Computed work function and surface energy across films that contain silver

For this exercise we computed the work function and surface energy of 9 films that contain silver with PBEsol, using VASP 6.6.1, and collected the results in the following table.

```
crystal,crystal structure,film,work function (eV),surface energy (J/m²)
Hf2Ag(001),I4/mmm,17.7 Å,3.91,2.977
Ti2CuAg(110),P4mm,4.5 Å,4.25,1.847
AgAu3Pd2(010),C2/m,12.8 Å,4.94,1.561
Cu2Ag(10-10),P-3m1,11.7 Å,4.60,1.285
Al4Ag(10-11),R-3m,7.5 Å,4.32,1.023
ZnAg3(0001),P6_3/mmc,11.6 Å,4.73,0.999
BaAgAs(11-20),P6_3/mmc,6.8 Å,3.67,0.855
Al3Cu2Ag(100),C2,4.5 Å,4.53,0.800
InAg(11-20),P3m1,6.2 Å,4.29,0.566
```

For this set of crystals, the surface energy neither rises nor falls in any recognisable way with the work function. Of all the crystals here, AgAu3Pd2(010) has the largest work function (4.94 eV), while BaAgAs(11-20) has the smallest (3.67 eV). Compare Ti2CuAg(110) and InAg(11-20): their work function is almost the same (4.25 eV and 4.29 eV), but their surface energy clearly differs, 1.847 J/m² against 0.566 J/m².